Crystals that contain silicon: calculated band gaps

Using ABINIT, we computed the band gaps of 14 crystals that contain silicon at the LDA level. The results are listed in the table. The crystal structures used in these calculations had been relaxed beforehand with PBE. The mean atomic mass listed in the table is not a calculated quantity but follows directly from the chemical formula.

| crystal | structure | band gap (eV) | mean atomic mass (u) |
|---|---|---|---|
| PtMoSi | half-Heusler | 0.000 | 106.37 |
| HfSiN2O | Cm | 2.974 | 50.12 |
| SiC | P3m1 | 1.718 | 20.05 |
| SiGeO4 | P-42_1m | 2.574 | 27.45 |
| TiSiO4 | Fmmm | 3.317 | 23.32 |
| HfTiSi2Ge2 | C2 | 0.000 | 71.30 |
| ZrSiC2 | P3m1 | 0.710 | 35.83 |
| Ti3Pt3SiGe2 | C222 | 0.835 | 100.24 |
| WSiC2 | P6_3mc | 0.000 | 58.99 |
| SiGe7 | P-43m | 0.000 | 67.06 |
| HfSiO4 | P-4m2 | 2.165 | 45.10 |
| Zr2HfSiO8 | P-4m2 | 1.614 | 43.08 |
| IrMoSi | half-Heusler | 0.000 | 105.42 |
| SnSiO4 | P-42_1m | 1.661 | 35.13 |

In general, the band gap decreases as the mean atomic mass increases, so that a higher mean atomic mass mostly goes with a smaller band gap. For HfSiN2O and SnSiO4 the trend is reversed: HfSiN2O has the higher mean atomic mass of the two (50.12 u against 35.13 u), while its band gap is larger (2.974 eV against 1.661 eV). A mean band gap of 2.384 eV is found for the 6 crystals that contain oxygen, and one of 0.408 eV for all others.